Table of substitution energy and gap between filled and empty levels, point defects in crystals that contain zinc

The table gives substitution energy and gap between filled and empty levels of 10 point defects in crystals that contain zinc. These are calculated values, obtained with PBE in the unnamed code.

```
crystal        crystal structure                      defect  substitution energy (eV)  gap between filled and empty levels (eV)
MgZnSiGeO6                    R3  Cd-doped, cell of 40 atoms                      4.03                                       3.0
MgZn2Cd2S5                   R3m  Te-doped, cell of 40 atoms                      1.55                                       1.4
ZnSnF6                        Pm  Pb-doped, cell of 32 atoms                      2.67                                       0.8
Mg3ZnO4                     P2/m  Cu-doped, cell of 32 atoms                      2.02                                       0.2
Mg4ZnHgSe2S4                  Cm  Bi-doped, cell of 24 atoms                      3.43                                       0.1
Mg2Zn3SnSe3S3               P31m  As-doped, cell of 36 atoms                      1.33                                       0.0
MgZn2S3                      R3m  Al-doped, cell of 48 atoms                      0.94                                       0.0
ZnSiN2                      P3m1   O-doped, cell of 36 atoms                      0.05                                       0.0
Zn2Cd2SeS3                  P3m1  Br-doped, cell of 32 atoms                      0.95                                       0.0
MgZn3O4                     R-3m   F-doped, cell of 32 atoms                      0.39                                       0.0
```

In most cases, a higher substitution energy goes with a larger gap between filled and empty levels. The trend fails for Bi-doped Mg4ZnHgSe2S4 and Te-doped MgZn2Cd2S5. Of the two, Bi-doped Mg4ZnHgSe2S4 has the higher substitution energy, at 3.43 eV against 1.55 eV. Yet its gap between filled and empty levels of 0.1 eV is smaller than the 1.4 eV of Te-doped MgZn2Cd2S5. The defect energies assume neutral defects. Atoms added or removed come from or go to the pure elements.